# Density of states near the Fermi level and formation energy in crystals of space group Amm2

The table holds the density of states near the Fermi level and formation energy of 11 crystals of space group Amm2. All values are my own calculations with r2SCAN, run in GPAW 26.7.0.

| crystal | DOS within 0.2 eV of the Fermi level (states/eV per atom) | formation energy (eV/atom) |
|---|---|---|
| In2Cu3Ge | 0.343 | 0.18 |
| Cu3Au3Sn2 | 0.258 | 0.03 |
| TaW3Mo2 | 0.404 | −0.07 |
| TiNiSi4 | 0.510 | −0.13 |
| Pd5RuGe3 | 0.491 | −0.41 |
| TaW2MoN4 | 0.424 | −0.53 |
| ZrMo3CN3 | 0.505 | −0.54 |
| La2Hg3Pt3 | 0.484 | −0.72 |
| La2In3Pt3 | 0.466 | −0.81 |
| ZrV3CN3 | 0.405 | −1.12 |
| InCuSn2O6 | 0.264 | −1.22 |

In this set the density of states near the Fermi level does not follow the formation energy in any clear way. Averaged over the 3 crystals that contain copper, the density of states near the Fermi level is 0.288 states/eV per atom. For the rest it is 0.461 states/eV per atom.